## Point defects in crystals that contain manganese: gap between filled and empty levels and maximum atomic spin moment

The following table contains the gap between filled and empty levels and maximum atomic spin moment of 6 point defects in crystals that contain manganese. None of the values are measured. They were obtained from calculations with HSE03 in VASP 6.6.1. The crystal structures were relaxed beforehand with a different method, PBEsol.

| crystal | crystal structure | defect | gap between filled and empty levels (eV) | max. spin moment of an atom (μB) |
|---|---|---|---|---|
| Na14Mn2O9 | P-3 | As-doped, cell of 25 atoms | 0.000 | 4.13 |
| Li2MnO2 | P-3m1 | 25% N | 0.000 | 4.53 |
| Li3MnO2F2 | Cmmm | Pt-doped, cell of 32 atoms | 0.278 | 3.72 |
| Mn3Zn2O8 | P6_3mc | O vacancy (next to 3 Mn), cell of 25 atoms | 0.659 | 2.98 |
| MnIn2O4 | spinel | Mn-on-In antisite, cell of 28 atoms | 1.681 | 4.54 |
| MnCuO2 | P-1 | Li-doped, cell of 32 atoms | 1.833 | 3.73 |

Sorting the crystals by gap between filled and empty levels reveals no consistent pattern in their maximum atomic spin moment.